### Calculated lattice parameter a and band gap of crystals of space group P-3m1 that contain nitrogen

With LAK in VASP 6.6.1, the lattice parameter a and band gap were calculated for 7 crystals of space group P-3m1 that contain nitrogen, and the table collects the results.

```
crystal,a (Å),band gap (eV)
VMo3N4,2.859,0.0
Nb2CN,3.055,0.0
TaMoN2,2.917,0.0
Li2MnN2,3.033,1.3
Sc2GaN3,3.161,1.4
AlIn2N3,3.169,1.8
Ca2NCl,3.617,2.6
```

Where the lattice parameter a is larger, the band gap is mostly larger too. A counterexample is Nb2CN, whose lattice parameter a of 3.055 Å is larger than the 3.033 Å of Li2MnN2, while its band gap, 0.0 eV, is smaller than the 1.3 eV found for Li2MnN2.